Distance to the site's neighbours and change in volume per atom across point defects in crystals that contain carbon

The table lists the distance to the site's neighbours and change in volume per atom of 8 point defects in crystals that contain carbon, calculated with GFN1-xTB in tblite.

| crystal | crystal structure | defect | mean distance to neighbours (Å) | change in volume (%) |
|---|---|---|---|---|
| Si3Ge2C | Imm2 | 6.67% Ga, +1.6% biaxial strain in the (001) plane | 2.46 | 1.292 |
| Ti5CN4 | R-3m | 25% O | 2.17 | 2.099 |
| LiCdC12 | P6/mmm | Hg-doped, cell of 56 atoms | 3.73 | 1.284 |
| Ti4CN3 | Pm-3m | 25% Nb | 2.06 | -6.828 |
| Si4PbC5 | P3m1 | B-doped, cell of 30 atoms | 2.03 | 1.318 |
| Ti8C5 | R-3m | Se-doped, cell of 26 atoms | 2.40 | 5.864 |
| Ti2CN | R-3m | 12.5% Mo | 2.16 | -0.281 |
| Ti4C3N | Pm-3m | P-doped, cell of 32 atoms | 2.34 | 3.582 |

The table shows no clear relation between the change in volume per atom and the distance to the site's neighbours. The change in volume per atom ranges from -6.828 % for Ti4CN3 with 25% Nb up to 5.864 % for Se-doped Ti8C5. Si3Ge2C with 6.67% Ga and Hg-doped LiCdC12 agree closely in change in volume per atom at 1.292 % and 1.284 %, but their distances to the site's neighbours of 2.46 Å and 3.73 Å are clearly apart.